**Product of resistivity and mean free path, Drude plasma energy, density of states near the Fermi level and Fermi velocity of crystals of three elements**

Here are the product of resistivity and mean free path, Drude plasma energy, density of states near the Fermi level and Fermi velocity I got for 10 crystals of three elements. All values were calculated in the unnamed plane-wave code with r2SCAN. I used structures that had been relaxed beforehand with PBEsol.

\begin{tabular}{lrrrrr}
\hline
crystal & structure & resistivity × mean free path (×10⁻¹⁶ Ω m²) & Drude plasma energy (eV) & DOS within 0.2 eV of the Fermi level (states/eV per atom) & mean Fermi velocity (×10⁵ m/s) \\
\hline
Al2CuAg & Pmm2 & 14.039 & 6.10 & 0.223 & 8.79 \\
Hf2CO & R-3m & 12.016 & 6.18 & 0.249 & 7.46 \\
In2NiAg & Heusler & 11.393 & 7.03 & 0.254 & 10.96 \\
YNiC2 & Amm2 & 21.028 & 3.23 & 0.270 & 4.01 \\
Al2CuRh & P4/mmm & 11.582 & 6.12 & 0.279 & 7.43 \\
ZrAlCu2 & Heusler & 12.201 & 5.52 & 0.287 & 7.77 \\
HfVN2 & R3m & 20.562 & 3.00 & 0.355 & 3.05 \\
InAuPd & half-Heusler & 8.890 & 7.65 & 0.409 & 10.18 \\
CoNiSi2 & P4/mmm & 9.338 & 5.35 & 0.471 & 4.14 \\
Ti2AlPt & I4/mmm & 6.822 & 5.59 & 1.113 & 3.59 \\
\hline
\end{tabular}

There was a general tendency for a higher Drude plasma energy to go with a higher Fermi velocity. Hf2CO and Al2CuAg did not fit this. The Drude plasma energy of Hf2CO was higher (6.18 eV against 6.10 eV), but its Fermi velocity was lower, 7.46 ×10⁵ m/s against 8.79 ×10⁵ m/s. Al2CuRh and ZrAlCu2 broke the trend as well: Al2CuRh had the higher Drude plasma energy (6.12 eV against 5.52 eV), yet its Fermi velocity was lower than that of ZrAlCu2 (7.43 ×10⁵ m/s against 7.77 ×10⁵ m/s). The lowest Fermi velocity belonged to HfVN2 (3.05 ×10⁵ m/s) and the highest Fermi velocity to In2NiAg (10.96 ×10⁵ m/s).